For each of 12 films that contain bismuth, the density of states near the Fermi level and work function were calculated with PBE using VASP and are given in the table below. Before these calculations, all structures had been relaxed with PBEsol.

| crystal | crystal structure | film | DOS within 0.2 eV of the Fermi level (states/eV per atom) | work function (eV) |
|---|---|---|---|---|
| NiBi(10-10) | NiAs type | 3.6 Å | 1.3 | 4.48 |
| Ti2Ge2BiSb(100) | – | 7 Å, Bi at the surface | 0.8 | 4.05 |
| CaMnBi2(100) | P4/nmm | 9.0 Å | 0.6 | 3.56 |
| CaBi2(001) | Cmcm | 11.3 Å | 0.6 | 3.76 |
| In3Bi2Sb(100) | – | 8 Å, Bi at the surface | 0.5 | 4.28 |
| In2Bi(11-20) | P6_3/mmc | 10.8 Å | 0.5 | 3.97 |
| PtBi2(100) | I4/mmm | 8.5 Å | 0.5 | 4.32 |
| Ga2Pd4BiSb(100) | – | 7 Å, Bi at the surface | 0.4 | 4.29 |
| CuAuBi(100) | P4/nmm | 8.4 Å | 0.4 | 4.53 |
| ScBi(110) | rock salt | 14.7 Å | 0.3 | 4.03 |
| BiAs(100) | C2/m | 7.2 Å | 0.2 | 4.32 |
| Ga3Bi2As(010) | Imm2 | 13.0 Å | 0.0 | 4.11 |

Of all entries, NiBi(10-10) has the highest density of states near the Fermi level (1.3 states/eV per atom). The lowest belongs to Ga3Bi2As(010) (0.0 states/eV per atom). In this table, the density of states near the Fermi level and the work function show no clear relation.